Crystals of space group P4/mmm that contain oxygen: calculated density and mean nearest-neighbour distance

For 13 crystals of space group P4/mmm that contain oxygen, the following table gives the density and mean nearest-neighbour distance. These values come from calculations with SevenNet-0, carried out in SevenNet. Unlike the other columns, the mean atomic mass is not computed from the calculations. It is fixed by the formula alone.

```
crystal     mean atomic mass (u)  density (g/cm³)  mean nearest-neighbour distance (Å)
Ti2AlCuO6                     28              4.2                               2.0483
Ca2TiTaO6                     40              5.4                               2.1140
LaGa2BiO6                     58              8.1                               2.1144
Sr2TaRuO6                     55              7.0                               2.1390
VPb2BiO6                      77              8.8                               2.1521
ZrTiPb2O6                     65              7.8                               2.1698
La2TiBiO6                     63              6.9                               2.1700
Sr2HfRuO6                     55              6.8                               2.1811
Ca2GaAuO4                     51              6.3                               2.2066
KHf2BiO6                      70              8.3                               2.2212
Ca3ZrHf2O9                    47              5.6                               2.2245
Sr2TaBiO6                     66              7.1                               2.2430
NaCaO2                        24              2.8                               2.3887
```

The table suggests that the mean atomic mass follows the density in the same direction, so that a higher density generally goes along with a higher mean atomic mass. A counterexample is provided by LaGa2BiO6, whose density of 8.1 g/cm³ is higher than the 7.1 g/cm³ of Sr2TaBiO6, while its mean atomic mass (58 u) is nevertheless lower than the 66 u of Sr2TaBiO6. Comparing Sr2TaBiO6 with LaGa2BiO6, we find that Sr2TaBiO6 is less dense even though its atoms are heavier on average. Its atoms simply take up more room, at 15.6 Å³ against 12.0 Å³, and since density is the mean atomic mass over the volume per atom, this difference in volume outweighs the difference in mass. The density ranges from 2.8 g/cm³ for NaCaO2 up to 8.8 g/cm³ for VPb2BiO6, so these two crystals mark the lowest and the highest density in the table.